Comparing crystals that contain molybdenum by band gap on the k-point mesh and net spin moment per atom

Below you will find 15 crystals that contain molybdenum. Their band gap on the k-point mesh and net spin moment per atom were calculated with r2SCAN, and VASP was the program used. For the geometry, the structures were taken as relaxed earlier with PBE+U. Gaps under 0.1 eV are given as zero. The mean atomic mass in the table is not a calculated result. It follows directly from the chemical formula.

```
crystal      structure  gap on the k-point mesh (eV)  net moment per atom (μB)  mean atomic mass (u)
NiAg2Mo2O8         P-1                           1.9                     0.154                    46
Sr3CrMoO7         I4mm                           0.1                     0.000                    44
RbNiMo2O7         P2/c                           0.0                     0.272                    41
NiAgMo2O8         C2/c                           0.5                     0.000                    41
V2InMo4O17       P-3m1                           0.0                     0.042                    36
KVMo2O8           C2/m                           0.8                     0.000                    34
Ni6MoO12           R-3                           0.0                     0.316                    34
MgCoMo2O8         C2/m                           1.6                     0.250                    34
CrMoO3F2        P2_1/m                           0.5                     0.572                    33
Ca2CrMoO6       P4/mmm                           0.0                     0.000                    32
LiCoMo2O8         C2/c                           0.9                     0.000                    32
LiNiMo2O8         C2/c                           0.2                     0.250                    32
LiVMo2O8          C2/c                           0.6                     0.167                    31
Ni3MoF12        I4/mmm                           0.0                     0.116                    31
Ca4Cr3MoO12         P1                           0.2                     0.100                    30
```

Next, look at band gap on the k-point mesh against net spin moment per atom. Here the values do not follow any clear pattern. Calculations of this kind do not tell us whether all of these crystals can be made, and some of them exist only on paper.